Below are the density of states near the Fermi level and mean nearest-neighbour distance for 17 films that contain strontium, calculated with PBEsol as implemented in VASP.

| crystal | crystal structure | film | DOS within 0.2 eV of the Fermi level (states/eV per atom) | mean nearest-neighbour distance (Å) |
|---|---|---|---|---|
| Sr2VO4(001) | I4/mmm | 6.3 Å | 0.39 | 2.121 |
| Sr2N(11-20) | R-3m | 9.5 Å | 0.40 | 2.414 |
| SrNi2Ge2(100) | I4/mmm | 6.2 Å | 0.55 | 2.463 |
| SrHfRu4Si4(010) | C2/m | 6.2 Å | 0.66 | 2.469 |
| SrCu2As2(101) | I4/mmm | 3.9 Å | 0.34 | 2.490 |
| SrPdPtAs2(110) | P4/nmm | 4.4 Å | 0.59 | 2.591 |
| SrPd2As2(100) | P4/nmm | 6.6 Å | 0.67 | 2.621 |
| Sr2AuC(001) | Cmcm | 7.5 Å | 1.27 | 2.672 |
| SrPbP(001) | – | 9 Å, Pb at the surface | 0.57 | 2.686 |
| Sr5Al12In8(100) | – | 11 Å, In at the surface | 0.29 | 2.820 |
| SrHfSb2(11-20) | R-3m | 6.3 Å | 0.94 | 2.943 |
| SrMg2(10-10) | P6_3/mmc | 5.6 Å | 0.86 | 3.250 |
| SrCd(110) | CsCl type | 11.2 Å | 0.93 | 3.324 |
| SrLa(11-20) | – | 8 Å, Sr at the surface | 1.86 | 3.552 |
| Sr2Ca3(110) | – | 10 Å, Sr at the surface | 1.44 | 3.810 |
| Ba4Sr(100) | – | 11 Å, Ba at the surface | 1.36 | 4.136 |
| CsBa3Sr(100) | – | 11 Å, Cs at the surface | 1.43 | 4.232 |

Crystals with a larger mean nearest-neighbour distance tend to have a higher density of states near the Fermi level as well, though the trend is not strict. The trend breaks for Sr5Al12In8(100) relative to SrHfRu4Si4(010), where a larger mean nearest-neighbour distance (2.820 Å rather than 2.469 Å) comes with a density of states near the Fermi level that is lower, namely 0.29 states/eV per atom rather than 0.66 states/eV per atom.